We collect here the surface energy and band gap of 6 films that contain lead. PBE calculations in the unnamed plane-wave code provide every value.

| crystal | crystal structure | film | surface energy (J/m²) | band gap (eV) |
|---|---|---|---|---|
| Au2PbP2(110) | Cmcm | 12.7 Å | 0.4 | 0.00 |
| ZnPb(110) | CsCl type | 15.5 Å | 0.3 | 0.00 |
| Si5Pb3(11-20) | R3m | 10.7 Å | 0.6 | 0.00 |
| ZnCu2PbS4(100) | I-4 | 13.9 Å | 0.6 | 0.00 |
| YPb3(111) | Cu3Au type | 11.3 Å | 0.4 | 0.00 |
| PbS(001) | rock salt | 9.0 Å | 0.2 | 1.01 |

The table shows a tendency for the band gap to decrease as the surface energy increases.